# Computed maximum shift of a host atom and outward shift of the neighbours across point defects in crystals that contain tellurium

For 10 point defects in crystals that contain tellurium, the maximum shift of a host atom and outward shift of the neighbours were calculated with PBE+D3(BJ) using GPAW, and the results are given below.

| crystal | crystal structure | defect | max. shift of a host atom (Å) | mean outward shift of neighbours (Å) |
|---|---|---|---|---|
| BiTeCl | P6_3mc | Cl vacancy, cell of 23 atoms | 0.3 | −0.154 |
| Ga4Te3S | P3m1 | S-on-Te antisite (site 2 of 3), cell of 32 atoms | 0.1 | −0.098 |
| Mo4Te2Se3S3 | Pm | Te-on-Se antisite (site 3 of 3), cell of 24 atoms | 0.1 | 0.041 |
| W4TeSe7 | P3m1 | Se vacancy (site 7 of 7), cell of 35 atoms | 0.1 | −0.117 |
| WMoTe2S2 | P-6m2 | S-on-W antisite, cell of 24 atoms | 0.1 | 0.059 |
| Mo4TeSe7 | Pm | Mo vacancy (site 2 of 4), cell of 23 atoms | 0.4 | −0.079 |
| Sb2Te3 | R-3m | Te-on-Sb antisite, cell of 35 atoms | 0.1 | 0.029 |
| W3MoTe2Se6 | Pm | Se-on-Te antisite (next to 3 W), cell of 24 atoms | 0.0 | −0.037 |
| Ga8TeSe7 | P3m1 | Ga vacancy (site 7 of 8), cell of 47 atoms | 1.2 | −0.623 |
| Ga2TeSe | P3m1 | Ga vacancy (site 3 of 4), cell of 31 atoms | 1.7 | −0.610 |

The maximum shift of a host atom generally runs against the outward shift of the neighbours: a larger outward shift of the neighbours mostly comes with a smaller maximum shift of a host atom. The tendency does not hold for the S-on-W antisite in WMoTe2S2 and the Se-on-Te antisite in W3MoTe2Se6. With 0.059 Å against −0.037 Å, the S-on-W antisite in WMoTe2S2 leads in outward shift of the neighbours, while its maximum shift of a host atom of 0.1 Å is larger than the 0.0 Å of the Se-on-Te antisite in W3MoTe2Se6. Likewise, the Mo vacancy in Mo4TeSe7 has a larger outward shift of the neighbours than the Se vacancy in W4TeSe7, with −0.079 Å against −0.117 Å, and yet the maximum shift of a host atom of the Mo vacancy in Mo4TeSe7, at 0.4 Å, is larger than the value of 0.1 Å for the Se vacancy in W4TeSe7. For the 3 crystals that contain gallium, the mean maximum shift of a host atom comes to 1.0 Å. The remaining crystals average 0.2 Å.